## Calculated mean nearest-neighbour distance, effective electron mass and density of crystals of three elements

For 8 crystals of three elements, the mean nearest-neighbour distance, effective electron mass and density were calculated with r2SCAN-L using VASP. The results are given in the table below.

```
crystal                mean nearest-neighbour distance (Å)  electron mass (mₑ)  density (g/cm³)
In2Ge2O7 (C2/m)                                       1.82                 0.3            5.604
B2SbAs (Cm)                                           2.13                 0.3            5.691
HfGaAu (half-Heusler)                                 2.70                 0.4           12.208
Sc2CdO4 (R3m)                                         2.09                 0.5            4.715
AsNO (I2_12_12_1)                                     1.76                 0.5            3.904
CaSiF6 (Fm-3m)                                        1.76                 0.6            2.487
Si3SnO8 (P3)                                          1.64                 0.8            2.653
MgZrN2 (P3m1)                                         2.08                 0.9            4.706
```

The highest density in the set belonged to HfGaAu, at 12.208 g/cm³, while CaSiF6 had the lowest density, at 2.487 g/cm³. A tendency was seen for the density to be higher in crystals with a larger mean nearest-neighbour distance. For Sc2CdO4 and In2Ge2O7, the relation was reversed: Sc2CdO4 had the larger mean nearest-neighbour distance (2.09 Å, compared with 1.82 Å), yet its density (4.715 g/cm³) was lower than that of In2Ge2O7 (5.604 g/cm³).